We calculated the Young's modulus, bulk modulus, maximum zone-centre phonon frequency without LO shift and mean nearest-neighbour distance of 8 crystals that contain indium. The calculations used MACE-MPA-0 and were run in MACE.

| crystal | structure | Young's modulus (GPa) | bulk modulus (GPa) | max. phonon at Γ, no LO shift (cm⁻¹) | mean nearest-neighbour distance (Å) |
|---|---|---|---|---|---|
| Y2InSn5 | I4/mmm | 53.26 | 57 | 140.59 | 3.3176 |
| In3AuSn | Cm | 21.40 | 38 | 113.85 | 3.0763 |
| In3Te2S | P-3m1 | 41.13 | 32 | 109.03 | 2.9945 |
| In3SbP2 | P3m1 | 54.18 | 53 | 311.94 | 2.6174 |
| In6As4PN | Pm | 62.38 | 61 | 448.39 | 2.4935 |
| Al3In3As4N2 | P3m1 | 53.47 | 73 | 617.98 | 2.3033 |
| Zn2GaIn3O8 | R-3m | 155.03 | 139 | 578.87 | 2.0695 |
| In3Cu5O4 | C2/m | 17.89 | 58 | 652.51 | 2.0015 |

As a tendency, the maximum zone-centre phonon frequency without LO shift is lower in crystals whose mean nearest-neighbour distance is larger. Y2InSn5 and In3Te2S go against this. Y2InSn5 has a larger mean nearest-neighbour distance (3.3176 Å against 2.9945 Å), yet its maximum zone-centre phonon frequency without LO shift is higher (140.59 cm⁻¹ against 109.03 cm⁻¹). The mean nearest-neighbour distance ranges from 2.0015 Å for In3Cu5O4 to 3.3176 Å for Y2InSn5.

The calculations give no answer on whether all these crystals can be made. Some of them are only hypothetical.